# The volume per atom, Debye temperature and elastic constant C12 of crystals of space group R3

Below are calculated values for 13 crystals of space group R3. The table gives the volume per atom, Debye temperature and elastic constant C12, computed with PET-OMAD-S in UPET 0.3.1.

```
crystal	volume per atom (Å³)	elastic Debye temperature (K)	C12 (GPa)
Ga7Sb3As4	25.026	282.1	32.7
Ga7Sb3P4	23.233	316.6	39.1
Mg2HfGeSe6	22.985	236.9	50.1
AlGa7Sb2As6	22.096	281.8	33.0
Ta3MoS6	16.994	405.3	93.3
Nb3V3GaGe	14.937	360.7	121.0
Ru4Si3Pb	14.410	376.9	134.4
Ru4Si3C	12.334	472.0	160.6
Co3PtSi4	11.439	454.6	167.1
Co3IrSi4	11.283	496.1	166.0
ZrSi5C6	11.191	829.9	150.6
TaSi5C6	10.995	752.0	130.1
Li2TiMoO6	9.947	557.1	52.8
```

The Debye temperature ranges from 236.9 K for Mg2HfGeSe6 to 829.9 K for ZrSi5C6. In general, a larger volume per atom goes with a lower Debye temperature.

Ga7Sb3As4 and Mg2HfGeSe6 break the tendency. With 25.026 Å³, Ga7Sb3As4 has a larger volume per atom than Mg2HfGeSe6, which has 22.985 Å³. Yet the Debye temperature of Ga7Sb3As4, 282.1 K, is higher than that of Mg2HfGeSe6, 236.9 K. Of the crystals in the table, 3 contain carbon. They average 684.6 K in Debye temperature. The remaining crystals average 376.8 K.